Distance to the site's neighbours and change in volume per atom of rhodium-doped crystals

For 8 rhodium-doped crystals, the distance to the site's neighbours and change in volume per atom were calculated at the PET-OMAD-S level using UPET. The results are collected in the following table.

```
crystal  crystal structure                      defect  mean distance to neighbours (Å)  change in volume (%)
InCuSe2              I-42d  Rh-doped, cell of 32 atoms                            2.398                  −2.4
Au5Sn                  R32  Rh-doped, cell of 24 atoms                            2.862                  −2.2
Ag                     fcc  Rh-doped, cell of 27 atoms                            2.837                  −0.8
BaSi2                 Pnma  Rh-doped, cell of 24 atoms                            2.488                  −0.7
Ge                 diamond  Rh-doped, cell of 32 atoms                            2.353                  −0.7
TaC              rock salt  Rh-doped, cell of 32 atoms                            2.190                  −0.6
TiIrO4                Cmmm  Rh-doped, cell of 24 atoms                            1.979                  −0.4
TiN              rock salt  Rh-doped, cell of 32 atoms                            2.125                   0.5
```

A larger distance to the site's neighbours mostly goes with a smaller change in volume per atom in this table. Compare Rh-doped Ag and Rh-doped InCuSe2: the distance to the site's neighbours is 2.837 Å for Rh-doped Ag and 2.398 Å for Rh-doped InCuSe2, so Rh-doped Ag has the larger distance to the site's neighbours. Its change in volume per atom, however, is larger: −0.8 % against −2.4 %. Of all entries, Rh-doped Au5Sn has the largest distance to the site's neighbours (2.862 Å) and Rh-doped TiIrO4 the smallest (1.979 Å).